The table below lists the density and mean nearest-neighbour distance I have calculated so far for 14 crystals of space group Fm-3m, using PET-MAD-S 1.6+D3(BJ) in UPET 0.3.1. The column of mean atomic mass is derived from the formula of each crystal rather than calculated.

| crystal | density (g/cm³) | mean atomic mass (u) | mean nearest-neighbour distance (Å) |
|---|---|---|---|
| K2AlAgCl6 | 2.8 | 42.6 | 2.5981 |
| K3Bi | 3.6 | 81.6 | 3.6659 |
| Cs2SnCl6 | 3.6 | 66.4 | 2.7198 |
| Rb2InAgCl6 | 3.6 | 60.6 | 2.7576 |
| MgV2O6 | 3.7 | 24.7 | 1.9186 |
| CaV2O6 | 3.9 | 26.4 | 1.9322 |
| Cs7KF8 | 4.5 | 70.1 | 2.9083 |
| Cs2PdF6 | 4.5 | 54.0 | 2.1986 |
| SrV2O6 | 4.6 | 31.7 | 1.9482 |
| Cs2AgSbBr6 | 4.7 | 97.5 | 3.0121 |
| Cs2InAgI6 | 5.1 | 125.0 | 3.1779 |
| Cs2AlAgF6 | 5.3 | 51.5 | 2.1433 |
| Cs2InAgF6 | 5.4 | 60.2 | 2.3397 |
| BiF3 | 9.6 | 66.5 | 2.4642 |

Of the crystals in the table, BiF3 has the highest density (9.6 g/cm³) and K2AlAgCl6 the lowest density (2.8 g/cm³). Knowing the mean atomic mass of a crystal here tells me little about its density.